Mean nearest-neighbour distance and surface energy of films that contain gold

Here we look at 10 films that contain gold. The table shows their mean nearest-neighbour distance and surface energy. We calculated these values with MACE-MPA-0, using MACE.

| crystal | crystal structure | film | mean nearest-neighbour distance (Å) | surface energy (J/m²) |
|---|---|---|---|---|
| Ti2CoAuGe2(100) | Pmn2_1 | 3.8 Å | 2.40 | 1.39 |
| AuSn(10-10) | NiAs type | 3.8 Å | 2.82 | 0.40 |
| AgAu2Pt3(100) | C2 | 7.0 Å | 2.78 | 1.00 |
| AgAu(11-20) | WC type | 5.8 Å | 2.80 | 0.80 |
| CuAu5Sn6(10-10) | P-3m1 | 11.4 Å | 2.78 | 0.50 |
| MgAlAu2(10-10) | P6_3/mmc | 11.5 Å | 2.66 | 1.14 |
| RbAuI3(100) | C2/m | 11.7 Å | 2.89 | 0.09 |
| In2NiCu2Au(11-20) | P3m1 | 8.8 Å | 2.63 | 0.71 |
| InAu3Sb2(110) | I4/mmm | 8.4 Å | 2.81 | 0.29 |
| AuSn4(001) | Ccce | 9.8 Å | 2.82 | 0.39 |

Let us start with the surface energy. Ti2CoAuGe2(100) has the highest surface energy in the table, at 1.39 J/m². RbAuI3(100) has the lowest, at 0.09 J/m². Now compare the surface energy with the mean nearest-neighbour distance. Crystals with a higher surface energy mostly have a smaller mean nearest-neighbour distance. This is a tendency, not a strict rule. Be careful with this trend. For AgAu2Pt3(100), the surface energy is 1.00 J/m² and the mean nearest-neighbour distance is 2.78 Å. For In2NiCu2Au(11-20), the surface energy is 0.71 J/m² and the mean nearest-neighbour distance is 2.63 Å. Here the higher surface energy comes with a mean nearest-neighbour distance that is larger.